# The Young's modulus, formation energy, linear thermal expansion coefficient at 300 K and transverse speed of sound of crystals of space group Fm-3m that contain tungsten as calculated

This table holds calculated Young's modulus, formation energy, linear thermal expansion coefficient at 300 K and transverse speed of sound for 7 crystals of space group Fm-3m that contain tungsten. I ran the calculations in UPET 0.3.1 at the PET-OMAD-S level.

| crystal | Young's modulus (GPa) | formation energy (eV/atom) | linear thermal expansion at 300 K (×10⁻⁶/K) | transverse speed of sound (km/s) |
|---|---|---|---|---|
| KW3 | 104.16 | 1.71 | 10.0 | 1.6 |
| W3Mo | 299.17 | 0.00 | 5.2 | 2.6 |
| WMo3 | 265.36 | 0.00 | 5.3 | 2.8 |
| Nb3W | 97.08 | −0.01 | 7.3 | 1.7 |
| NbW3 | 261.57 | −0.04 | 5.1 | 2.4 |
| V3W | 87.72 | −0.05 | 7.7 | 1.7 |
| VW3 | 265.49 | −0.07 | 5.3 | 2.4 |

Of the crystals listed, W3Mo has the highest Young's modulus (299.17 GPa) and V3W the lowest Young's modulus (87.72 GPa). The transverse speed of sound tends to grow with the Young's modulus, with some exceptions. One deviation concerns KW3 and V3W: with 104.16 GPa against 87.72 GPa, KW3 has the higher Young's modulus, yet its transverse speed of sound, 1.6 km/s, is lower than the 1.7 km/s of V3W.